Density of states near the Fermi level and Fermi velocity across crystals that contain hafnium

The table below lists the density of states near the Fermi level and Fermi velocity of 8 crystals that contain hafnium, calculated with WC in Quantum ESPRESSO 7.5. Before these calculations, each structure was relaxed with PBEsol. The mean atomic mass in the table is not a calculated result but follows directly from the chemical formula.

| crystal | structure | DOS within 0.2 eV of the Fermi level (states/eV per atom) | mean atomic mass (u) | mean Fermi velocity (×10⁵ m/s) |
|---|---|---|---|---|
| HfTaCN | R3m | 0.29 | 96 | 7.87 |
| HfRu | CsCl type | 0.23 | 140 | 6.73 |
| HfMoN | P3m1 | 0.30 | 96 | 5.83 |
| HfVCN | R3m | 0.44 | 64 | 4.11 |
| HfSn | CsCl type | 1.31 | 149 | 3.71 |
| ZrHf | WC type | 0.91 | 135 | 3.03 |
| Hf2NiCu | Amm2 | 0.97 | 120 | 2.21 |
| BaHfSe2 | R3m | 0.89 | 118 | 2.00 |

Of the crystals in the table, HfSn has the highest density of states near the Fermi level, at 1.31 states/eV per atom, and HfRu has the lowest, at 0.23 states/eV per atom. There is a broad tendency for the density of states near the Fermi level to move opposite to the Fermi velocity, so that a higher Fermi velocity mostly comes with a lower density of states near the Fermi level. Compare HfSn with BaHfSe2. The former has the higher Fermi velocity, 3.71 ×10⁵ m/s against 2.00 ×10⁵ m/s, but its density of states near the Fermi level is higher, 1.31 states/eV per atom against 0.89 states/eV per atom. The 3 crystals that contain nitrogen have a mean density of states near the Fermi level of 0.34 states/eV per atom, while the remaining ones average 0.86 states/eV per atom.